Point defects in crystals that contain phosphorus: change in volume per atom and distance to the site's neighbours

Each row is one of 6 point defects in crystals that contain phosphorus. The columns give change in volume per atom and distance to the site's neighbours. Every value was calculated with PBE, using VASP 6.6.1.

```
crystal      crystal structure                     defect  change in volume (%)  mean distance to neighbours (Å)
Al6Sb2As3P                  Cm  S-doped, cell of 24 atoms                -0.690                             2.50
Al3In3Sb4P2               P3m1                     25% Si                 0.620                             2.55
TaNbP2                    Imm2                   8.33% Si                 0.471                             2.56
Ta2Nb2AsP3                  Cm                   16.7% Hf                 0.991                             2.60
Al7As3P4                   R3m                   8.33% Sn                 1.898                             2.62
InP                   wurtzite                   12.5% Ge                 1.623                             2.63
```

No crystal here exceeds Al7As3P4 with 8.33% Sn in change in volume per atom, at 1.898 %. None falls below S-doped Al6Sb2As3P, at -0.690 %. The trend is positive. A larger distance to the site's neighbours usually comes with a larger change in volume per atom. TaNbP2 with 8.33% Si goes against this trend. Its distance to the site's neighbours is larger than that of Al3In3Sb4P2 with 25% Si, 2.56 Å against 2.55 Å. Yet its change in volume per atom is smaller, 0.471 % against 0.620 %.